### Effective electron mass and formation energy of crystals of space group P4/nmm that contain sulfur

Here we consider 7 crystals of space group P4/nmm that contain sulfur and report their effective electron mass and formation energy, which were calculated at the PBEsol level with VASP 6.6.1. Unlike the other columns, the mean atomic mass is fixed by the formula and needs no calculation.

| crystal | electron mass (mₑ) | mean atomic mass (u) | formation energy (eV/atom) |
|---|---|---|---|
| NaCuS | 0.1 | 39.53 | -0.654 |
| LiAgS | 0.2 | 48.96 | -0.609 |
| SrAgHS | 0.2 | 57.14 | -0.825 |
| BaAuSF | 0.3 | 96.34 | -1.935 |
| SrAgSF | 0.3 | 61.64 | -2.073 |
| BaCuSF | 0.5 | 62.98 | -2.115 |
| CsRbSCl6 | 0.6 | 51.46 | -1.115 |

On the whole, the mean atomic mass is lower where the formation energy is higher, although the trend is not strict. An example of an exception is provided by LiAgS and NaCuS. The formation energy is higher for LiAgS (-0.609 eV/atom) than for NaCuS (-0.654 eV/atom), but the mean atomic mass is higher for LiAgS, at 48.96 u against 39.53 u. Of all entries, LiAgS shows the highest formation energy and BaCuSF the lowest.